Crystals that contain gallium: band gaps

We calculated the band gaps of 15 crystals that contain gallium. The method was r2SCAN+D3(BJ), and the program was the unnamed code. The structures used here come from an earlier relaxation with PBE. The mean atomic mass comes from the formula alone, not from the calculations.

```
crystal        structure  band gap (eV)  mean atomic mass (u)
Sc2Ta2GaAs          F222           0.00                  99.4
Ga4SbAsP2            R3m           0.00                  67.2
GaIn5N6               Cm           0.00                  60.7
GaInAsN              R3m           0.00                  68.4
Ga3InSb4              Cm           0.00                 101.4
GaInSbP             P3m1           0.00                  84.3
Ga3InAs4              Cm           0.19                  78.0
AlGa2In3As3P3       P31m           0.33                  69.0
AlGaIn2N4           P3m1           0.88                  47.8
Ga3InN4               Cm           1.21                  47.5
ScGaN2                C2           1.92                  35.7
YAlGa2N4              Pm           2.05                  38.9
Sc2Ga2InN5            Cm           2.14                  41.4
AlGa2N3               R3           2.87                  34.7
ScAlGa2N4             Pm           3.06                  33.4
```

The band gap averages 1.57 eV over the 9 crystals that contain nitrogen. Over the other crystals it averages 0.09 eV. Crystals with a higher mean atomic mass mostly have a smaller band gap. There are exceptions. Compare Ga3InAs4 and GaIn5N6: mean atomic mass 78.0 u and 60.7 u, band gap 0.19 eV and 0.00 eV. Here the crystal with the higher mean atomic mass has the larger band gap, against the trend.